For this exercise we take 7 films with (100) faces and tabulate their work function, maximum atomic spin moment and surface energy. Every value was calculated with LDA, using Quantum ESPRESSO.

| crystal | crystal structure | film | work function (eV) | max. spin moment of an atom (μB) | surface energy (J/m²) |
|---|---|---|---|---|---|
| CrCoAs(100) | P4/nmm | 8.8 Å | 4.82 | 2.58 | 2.145 |
| FeCoNi(100) | C2/m | 17.8 Å | 5.42 | 2.02 | 2.507 |
| Co3Pd4(100) | C2/m | 10.5 Å | 5.12 | 2.01 | 2.207 |
| CoNi2Pd3(100) | C2/m | 12.8 Å | 5.40 | 1.98 | 1.863 |
| Cr3Fe2(100) | C2/m | 17.1 Å | 4.64 | 1.57 | 3.619 |
| TaMnGe4(100) | C2/m | 12.2 Å | 4.85 | 1.29 | 1.263 |
| Ni2Pt(100) | I4/mmm | 5.3 Å | 5.47 | 0.84 | 2.584 |

Knowing the surface energy of a crystal in this table tells us little about its maximum atomic spin moment. The surface energy is highest for Cr3Fe2(100) (3.619 J/m²) and lowest for TaMnGe4(100) (1.263 J/m²).